I ran PET-OMAD-S calculations in UPET 0.3.1 for 20 crystals that contain gallium, and the table gives the resulting density and volume per atom.

```
crystal	density (g/cm³)	volume per atom (Å³)
GaW4S8 (F-43m)	7.806	17.4
GaIn3N4 (P3m1)	6.731	14.5
Al2GaP2N (P3m1)	3.222	17.1
Ga6Sb5N (Cm)	5.749	25.1
LiMg2Ga (Heusler)	2.886	18.0
Ga5BAs2N4 (P3m1)	5.861	13.3
Ga2InP3 (P6_3mc)	4.395	21.9
Sc5Ga3 (P6_3/mcm)	4.440	20.3
AlGa2In2Sb5 (Imm2)	5.385	31.0
AlGaIr2 (P4/mmm)	14.746	13.5
GaAlP2 (Cm)	3.246	20.3
Ga3InAs4 (Pmm2)	5.388	24.0
Ga3AlAs4 (I-42m)	4.881	22.8
AlGa2BP4 (P3m1)	3.483	17.9
Al3GaAs2N2 (Fmm2)	4.293	15.9
GaIn3Pt2 (P-4m2)	10.806	20.6
Al3Ga2Sb5 (R3m)	4.766	28.9
AlGaCu2S4 (I-4)	4.025	18.2
Ga3Sb2P5 (R3m)	4.711	21.4
Ga5As3P2 (R3m)	4.877	21.6
```

I could not see any clear link between the volume per atom and the density in these results. For reference, density follows from the mean atomic mass and the volume per atom: mass in u divided by volume in Å³, then multiplied by 1.6605 for g/cm³. A close pair in volume per atom was Sc5Ga3 and GaIn3Pt2, at 20.3 Å³ and 20.6 Å³. Their density was not close at all: 4.440 g/cm³ and 10.806 g/cm³.